## Summary of gap between filled and empty levels and maximum atomic spin moment for point defects in crystals that contain oxygen

Calculated values of gap between filled and empty levels and maximum atomic spin moment are given below for 12 point defects in crystals that contain oxygen. All calculations used HISS and were run in the unnamed plane-wave code. Structural relaxation was carried out separately, with HSE06, prior to these calculations.

```
crystal      crystal structure                      defect  gap between filled and empty levels (eV)  max. spin moment of an atom (μB)
CaAl2O4                 P2_1/m  Ti-doped, cell of 56 atoms                                     4.319                               0.7
ZrO2                    P2_1/c  Mn-doped, cell of 24 atoms                                     3.950                               2.8
BiFeO3                     R3c  Rh-doped, cell of 40 atoms                                     3.913                               4.2
BaSc2Se4O12                P-1  Fe-doped, cell of 38 atoms                                     3.504                               3.1
BaMoO4                  I4_1/a  Ti-doped, cell of 24 atoms                                     3.324                               0.8
Y2Si2O7                 P2_1/m  Fe-doped, cell of 44 atoms                                     3.305                               3.2
AuPO4                     C2/c  Pt-doped, cell of 36 atoms                                     2.930                               0.6
NbAlO4                    C2/m  Cd-doped, cell of 36 atoms                                     2.675                               0.8
SrAl4O7                   C2/c   P-doped, cell of 24 atoms                                     2.544                               0.4
Sr3Ti2O7                I4/mmm   P-doped, cell of 48 atoms                                     2.037                               0.5
Ba2LaNbO6                 C2/m   P-doped, cell of 40 atoms                                     1.912                               0.5
HfO2                    Pca2_1                     12.5% H                                     1.205                               0.1
```

Crystals whose maximum atomic spin moment is larger mostly show a larger gap between filled and empty levels as well. This does not hold for every pair. Fe-doped Y2Si2O7 has the larger maximum atomic spin moment (3.2 μB against 0.7 μB for Ti-doped CaAl2O4), yet its gap between filled and empty levels is smaller: 3.305 eV against 4.319 eV. Rh-doped BiFeO3 shows the largest maximum atomic spin moment in the table, at 4.2 μB, whilst HfO2 with 12.5% H shows the smallest, at 0.1 μB.